### Calculated formation energy, effective electron mass and minimum direct gap for crystals that contain oxygen

The following table gives formation energy, effective electron mass and minimum direct gap for 18 crystals that contain oxygen, as calculated by Quantum ESPRESSO at the PBE level.

```
crystal	formation energy (eV/atom)	electron mass (mₑ)	minimum direct gap (eV)
Ag3PO4 (C2/c)	-1.05	0.59	0.94
AlGaCu2O4 (C2/m)	-1.66	0.53	1.40
NbPbAsO6 (P312)	-1.74	0.62	1.27
GaCuW2O8 (P2)	-1.80	1.63	0.54
MgGeO3 (I4/mcm)	-1.80	0.30	2.23
BiVO4 (I4_1/a)	-1.95	1.14	2.24
Ti2SnPb3O9 (Pm)	-2.00	1.50	2.06
ScGa2BiO6 (R3)	-2.01	0.71	3.21
AlInO3 (R-3)	-2.22	0.26	2.63
ScTaSn2O6 (Pmm2)	-2.29	0.37	2.18
Al3InO6 (R3)	-2.57	0.35	3.60
CaSc2HfO6 (P4/mmm)	-2.80	0.60	1.79
HfSi2O6 (C222)	-2.96	0.58	5.16
ZrHf2GeO8 (P2)	-2.97	1.04	3.69
BaCaYTaO6 (F-43m)	-3.07	0.61	3.42
La2YAl3O9 (Cmmm)	-3.23	0.53	3.51
LaSc2AlO6 (R3)	-3.26	1.28	4.32
Y2ScAlO6 (Cm)	-3.27	0.62	3.84
```

Of all entries, Ag3PO4 has the highest formation energy, at -1.05 eV/atom, and Y2ScAlO6 the lowest, at -3.27 eV/atom. A larger minimum direct gap mostly goes with a lower formation energy. One exception: minimum direct gap is 2.24 eV for BiVO4 and 1.79 eV for CaSc2HfO6, while formation energy is -1.95 eV/atom for BiVO4 and -2.80 eV/atom for CaSc2HfO6, so the formation energy of BiVO4 is higher despite its larger minimum direct gap. The tendency also fails for HfSi2O6 relative to La2YAl3O9. With minimum direct gap values of 5.16 eV and 3.51 eV, HfSi2O6 has the larger minimum direct gap, whereas its formation energy of -2.96 eV/atom is higher than the value of -3.23 eV/atom for La2YAl3O9. Crystals that contain yttrium (3 entries) have a mean formation energy of -3.19 eV/atom, the others one of -2.21 eV/atom.